## Substitution energy and distance to the site's neighbours of point defects in crystals that contain silicon: calculated values

The substitution energy and distance to the site's neighbours of 8 point defects in crystals that contain silicon are given below. These values come from calculations with HSE06 in VASP.

```
crystal      crystal structure                      defect  substitution energy (eV)  mean distance to neighbours (Å)
Mg8SiGe3                 Pm-3m   P-doped, cell of 24 atoms                      -0.4                            2.775
CdCuAgSiTe4                I-4  Au-doped, cell of 40 atoms                       1.3                            2.753
Mg2Si2AsP3                  C2  Bi-doped, cell of 64 atoms                       1.5                            2.688
BaSi2                   P4_332  Sn-doped, cell of 48 atoms                       0.1                            2.643
SrSiO3        cubic perovskite  Ba-doped, cell of 40 atoms                       1.4                            2.635
Zn2Si2As3P                  C2  Te-doped, cell of 32 atoms                       1.8                            2.632
SiC                     P6_3mc  Fe-doped, cell of 48 atoms                       4.3                            1.897
SiO2                    P6_322   H-doped, cell of 36 atoms                       7.0                            1.781
```

Compare any two crystals in the table. In most cases, the one with the higher substitution energy has the smaller distance to the site's neighbours. Au-doped CdCuAgSiTe4 and Sn-doped BaSi2 run against this tendency. Although Au-doped CdCuAgSiTe4 has the higher substitution energy (1.3 eV, compared with 0.1 eV for Sn-doped BaSi2), its distance to the site's neighbours of 2.753 Å is larger than the 2.643 Å of Sn-doped BaSi2.

Every defect in this exercise is neutral. The defect energies are taken relative to the pure elements.